**Band gap and mean nearest-neighbour distance computed for a set of crystals of three elements**

The band gap and mean nearest-neighbour distance of 8 crystals of three elements were computed at the PBE+D3(BJ) level with the unnamed code. The table below collects the results. Unlike the other columns, the mean atomic mass was obtained from the formula alone. The band gaps here were calculated with PBE+D3(BJ), which usually gives smaller values than measurement.

```
crystal          mean atomic mass (u)  band gap (eV)  mean nearest-neighbour distance (Å)
Ge5Se3S7 (P3m1)                  55.0          0.000                                 2.46
ZrHfS4 (P-3m1)                   66.3          0.718                                 2.55
MoPBr (P6_3mc)                   68.9          0.000                                 2.49
VW3S8 (Pmm2)                     71.6          0.000                                 2.38
Ga4Te3Se (P3m1)                  92.6          0.277                                 2.54
Hf2TeS3 (P3m1)                   96.8          0.000                                 2.61
MoTeSe (P2_1/m)                 100.8          0.000                                 2.60
ZrHf2Se6 (R-3)                  102.4          0.174                                 2.67
```

The largest mean nearest-neighbour distance was found for ZrHf2Se6, at 2.67 Å. The smallest mean nearest-neighbour distance belonged to VW3S8, at 2.38 Å. A higher mean atomic mass generally went together with a larger mean nearest-neighbour distance. VW3S8 was an exception when compared with ZrHfS4. Its mean atomic mass was higher, 71.6 u against 66.3 u, and yet its mean nearest-neighbour distance was smaller, 2.38 Å against 2.55 Å.